# Table: work function and density of states near the Fermi level of films with (100) faces

Calculated work function and density of states near the Fermi level for 9 films with (100) faces are tabulated here. Method: r2SCAN+rVV10, program: VASP. Relaxation was done separately, with PBE, ahead of these calculations.

| crystal | crystal structure | film | work function (eV) | DOS within 0.2 eV of the Fermi level (states/eV per atom) |
|---|---|---|---|---|
| BaCuRuAs2(100) | I-4m2 | 6.2 Å | 3.3 | 0.39 |
| Nb3B2(100) | P4/mbm | 12.4 Å | 3.9 | 0.46 |
| Ti2SiC(100) | Pmn2_1 | 4.5 Å | 4.0 | 0.67 |
| LaRhSi3(100) | I4mm | 8.6 Å | 4.1 | 0.43 |
| ZrHf3N4(100) | Imm2 | 6.3 Å | 4.1 | 0.51 |
| CoPtGe2(100) | Pmn2_1 | 7.2 Å | 4.8 | 0.67 |
| WGe2(100) | I4/mmm | 6.7 Å | 5.0 | 0.73 |
| TaPd3(100) | I4/mmm | 3.9 Å | 5.0 | 1.09 |
| IrMo(100) | Pmma | 6.7 Å | 5.0 | 1.10 |

Of all entries, IrMo(100) has the highest density of states near the Fermi level at 1.10 states/eV per atom, while BaCuRuAs2(100) has the lowest at 0.39 states/eV per atom. Crystals with a larger work function mostly have a higher density of states near the Fermi level. The comparison between LaRhSi3(100) and Ti2SiC(100) breaks the pattern. The work function is 4.1 eV for LaRhSi3(100) and 4.0 eV for Ti2SiC(100), but the density of states near the Fermi level of LaRhSi3(100), 0.43 states/eV per atom, is lower than the 0.67 states/eV per atom found for Ti2SiC(100).